# Sheets that contain sulfur compared by minimum direct gap, electron affinity and ionisation energy

For 7 sheets that contain sulfur, the following table gives the minimum direct gap, electron affinity and ionisation energy. All values were calculated with r2SCAN+D3(BJ), using GPAW. The crystal structures had been relaxed beforehand with another method, PBE+D3(BJ).

\begin{tabular}{lrrrr}
\hline
crystal & form & minimum direct gap (eV) & electron affinity (eV) & ionisation energy (eV) \\
\hline
As2S3 & 2 layers & 2.28 & 3.57 & 5.8 \\
GaS & turned 180°, S over a hollow & 2.61 & 3.83 & 6.2 \\
Al2SeS & 3 layers & 2.82 & 4.09 & 5.9 \\
InS & turned 180°, S over a hollow & 1.76 & 4.61 & 6.3 \\
Sb2S3 & 3 layers & 0.52 & 5.07 & 5.6 \\
GeSnS4 & single layer & 1.43 & 5.58 & 6.8 \\
In2S3 & single layer & 1.58 & 5.83 & 7.2 \\
\hline
\end{tabular}

The largest minimum direct gap in the table belongs to Al2SeS, at 2.82 eV, and the smallest to Sb2S3, at 0.52 eV. On the whole, the minimum direct gap is smaller where the electron affinity is larger, though the tendency is not without exceptions. The tendency has exceptions. One is Al2SeS, which has a larger electron affinity than As2S3 (4.09 eV against 3.57 eV) but a minimum direct gap of 2.82 eV, larger than the 2.28 eV of As2S3. Another counter-example is provided by In2S3 and Sb2S3. Of the two, In2S3 has the larger electron affinity (5.83 eV against 5.07 eV), but its minimum direct gap (1.58 eV) is larger than that of Sb2S3 (0.52 eV).